## Crystals that contain tellurium: degree of spin polarisation near the Fermi level and density of states near the Fermi level

The values of degree of spin polarisation near the Fermi level and density of states near the Fermi level shown here for 7 crystals that contain tellurium were obtained from calculations with WC, run in FLEUR. The crystal structures used here had been relaxed beforehand with PBEsol. The mean atomic mass in the table comes from the formula of each crystal rather than from the calculations.

\begin{tabular}{lrrrr}
\hline
crystal & structure & degree of spin polarisation (\%) & DOS within 0.2 eV of the Fermi level (states/eV per atom) & mean atomic mass (u) \\
\hline
NaNiTe2 & C2/c & 19 & 0.7 & 84.2 \\
Pr2TeO2 & P-3m1 & 100 & 3.4 & 88.3 \\
FeTe & rock salt & 77 & 2.3 & 91.7 \\
MnCoTe2 & Pmma & 1 & 0.9 & 92.3 \\
Cr2Te3 & R-3 & 49 & 0.3 & 97.4 \\
KNdTe2 & R-3m & 100 & 4.0 & 109.6 \\
CsNdTe2 & R-3m & 100 & 4.0 & 133.1 \\
\hline
\end{tabular}

Crystals with a higher degree of spin polarisation near the Fermi level tend to have a higher density of states near the Fermi level as well, though not in every case. The comparison of Cr2Te3 with MnCoTe2 runs against the tendency: the degree of spin polarisation near the Fermi level of Cr2Te3 is higher (49 % against 1 %), whereas its density of states near the Fermi level is lower (0.3 states/eV per atom against 0.9 states/eV per atom).